This table covers 6 crystals of space group Imm2 that contain carbon. The columns give formation energy and minimum direct gap, calculated with PBE in VASP 6.6.1. The mean atomic mass follows directly from the formula. It was not calculated.

\begin{tabular}{lrrr}
\hline
crystal & formation energy (eV/atom) & mean atomic mass (u) & minimum direct gap (eV) \\
\hline
Hf2Al3C2N3 & -0.89 & 50 & 0.223 \\
Li3SnC2 & 0.43 & 27 & 0.826 \\
SiC2 & 0.17 & 17 & 1.714 \\
Li3SiC2 & 0.28 & 12 & 1.274 \\
Si4SnC5 & -0.01 & 29 & 1.023 \\
SiGeC14 & 0.55 & 17 & 1.546 \\
\hline
\end{tabular}

Where the minimum direct gap is larger, the mean atomic mass is mostly lower. SiC2 does not follow this. Its minimum direct gap is larger than that of Li3SiC2, 1.714 eV against 1.274 eV. Yet its mean atomic mass is higher: 17 u against 12 u. SiC2 has the largest minimum direct gap in the table, 1.714 eV. The smallest minimum direct gap belongs to Hf2Al3C2N3, with 0.223 eV.